Calculations with GPAW at the PBE level furnish the band gap, mean nearest-neighbour distance and electron affinity of the 15 sheets that contain phosphorus collected in the following table.

```
crystal	band gap (eV)	mean nearest-neighbour distance (Å)	electron affinity (eV)
BiPTe2Se	0.59	2.8772	4.5
PI3	2.05	2.8049	4.0
In2PBr	0.30	2.6818	5.3
Cd2PI	0.58	2.6300	3.7
TaInP2Br2	0.43	2.5599	5.4
GeP	1.61	2.3685	4.1
Si2GeP3	1.77	2.2995	4.0
Si5GeP6	1.83	2.2903	4.0
CrPSe4	0.23	2.2865	5.0
SiP	1.90	2.2825	3.9
AlP	2.29	2.2769	3.1
P2SeS2	2.21	2.1801	3.7
AlBP2	1.67	1.9730	3.6
BP	0.90	1.8567	4.2
B4PN3	2.81	1.5177	2.4
```

A larger band gap tends to go with a smaller electron affinity in this table. The tendency does not hold for PI3 and AlBP2. Although the band gap of PI3 is larger (2.05 eV as against 1.67 eV), its electron affinity of 4.0 eV is larger than the 3.6 eV of AlBP2. No crystal in the table exceeds B4PN3 in band gap (2.81 eV), and none falls below CrPSe4 (0.23 eV).